The table below holds the density and volume per atom of 9 crystals of space group P4/mmm that contain iodine, obtained from SevenNet-l3i5 calculations performed in SevenNet. Mean atomic masses follow from the composition and are not outputs of the calculations.

\begin{tabular}{lrrr}
\hline
crystal & density (g/cm³) & mean atomic mass (u) & volume per atom (Å³) \\
\hline
DyBi2IO4 & 8.45 & 96.4 & 18.96 \\
LiCuI2 & 5.36 & 81.1 & 25.10 \\
Ti2InS4I & 3.58 & 58.2 & 26.98 \\
Mg2SnPI3 & 4.60 & 82.7 & 29.86 \\
CsPbIF2 & 5.08 & 101.0 & 33.04 \\
CsPbICl2 & 4.24 & 107.6 & 42.11 \\
CsPbIBr2 & 4.52 & 125.4 & 46.10 \\
CsKSn2I6 & 3.95 & 117.1 & 49.18 \\
CsRbSr2I6 & 3.57 & 115.5 & 53.75 \\
\hline
\end{tabular}

In most cases, the volume per atom is larger where the mean atomic mass is higher. Compared with Ti2InS4I, DyBi2IO4 has a higher mean atomic mass, 96.4 u against 58.2 u, and nevertheless a smaller volume per atom, 18.96 Å³ against 26.98 Å³. Crystals that contain caesium, 5 in number, average 44.84 Å³ in volume per atom, while the rest average 25.23 Å³.